This page collects 10 point defects in crystals that contain oxygen together with their maximum atomic spin moment and gap between filled and empty levels, which we calculated with HSE06+D3(BJ)-ATM using the unnamed code. The geometries were taken from an earlier relaxation with PBE.

```
crystal        crystal structure                                                               defect  max. spin moment of an atom (μB)  gap between filled and empty levels (eV)
NaTi2BiO6                   C2/m                                            F-doped, cell of 30 atoms                              0.13                                      1.16
Mg2As2O7                    C2/m                                           Si-doped, cell of 33 atoms                              0.38                                      1.73
ZnCdO2                      Pmm2  Cd vacancy, +1% biaxial strain in the (100) plane, cell of 31 atoms                              0.40                                      0.21
ZrTiN2O                       Cc                            N vacancy (site 1 of 2), cell of 29 atoms                              0.47                                      0.64
TaNbO5                    P2_1/m                                    Nb interstitial, cell of 29 atoms                              0.57                                      0.17
Hf3TiO8                    I-42m                                     H interstitial, cell of 25 atoms                              0.64                                      0.57
HfSiO4                  I4_1/amd                                         Si vacancy, cell of 35 atoms                              0.82                                      1.21
Y2Si2O7                     C2/m                                         Si vacancy, cell of 32 atoms                              0.90                                      2.85
Li2TaNbO6                     R3                                         Nb vacancy, cell of 39 atoms                              0.94                                      0.00
ZrHf2Si4SnO16               Immm                           Si vacancy (site 2 of 2), cell of 23 atoms                              1.03                                      0.67
```

In this table the gap between filled and empty levels and the maximum atomic spin moment show no clear relation to each other. The largest gap between filled and empty levels in the table belongs to the Si vacancy in Y2Si2O7 (2.85 eV), and the smallest to the Nb vacancy in Li2TaNbO6 (0.00 eV).